## Worked example with crystals of space group P3m1: lattice parameter a and density of states near the Fermi level

Here we look at 7 crystals of space group P3m1. For each one, the table gives the lattice parameter a and density of states near the Fermi level as calculated with PBE+D3(BJ) using CP2K.

| crystal | a (Å) | DOS within 0.2 eV of the Fermi level (states/eV per atom) |
|---|---|---|
| In4Sb3P | 4.515 | 0.06 |
| In4Sb3N | 4.366 | 0.22 |
| In4Sb3As | 4.555 | 0.04 |
| Si3GeC2 | 3.174 | 0.26 |
| Cu2AsCl | 3.408 | 0.27 |
| Al3CuAg | 4.200 | 0.29 |
| InBSb2 | 4.061 | 0.25 |

The highest density of states near the Fermi level belongs to Al3CuAg, at 0.29 states/eV per atom. At the other end sits In4Sb3As, whose density of states near the Fermi level of 0.04 states/eV per atom is the lowest in the table. Next, compare density of states near the Fermi level and lattice parameter a. In this table, a higher density of states near the Fermi level usually goes along with a smaller lattice parameter a. Looking closely, Al3CuAg and Si3GeC2 do not fit the pattern. The density of states near the Fermi level is 0.29 states/eV per atom for Al3CuAg and 0.26 states/eV per atom for Si3GeC2, while the lattice parameter a is 4.200 Å for Al3CuAg and 3.174 Å for Si3GeC2, so the lattice parameter a of Al3CuAg is larger. A clear trend appears in In4Sb3N 0.22 states/eV per atom, In4Sb3P 0.06 states/eV per atom, In4Sb3As 0.04 states/eV per atom. Going down the group for the one element that changes, the density of states near the Fermi level goes down at every step. Splitting the table into two groups helps. Those that contain indium, 4 crystals in all, average 0.14 states/eV per atom in density of states near the Fermi level, compared with 0.27 states/eV per atom for the rest.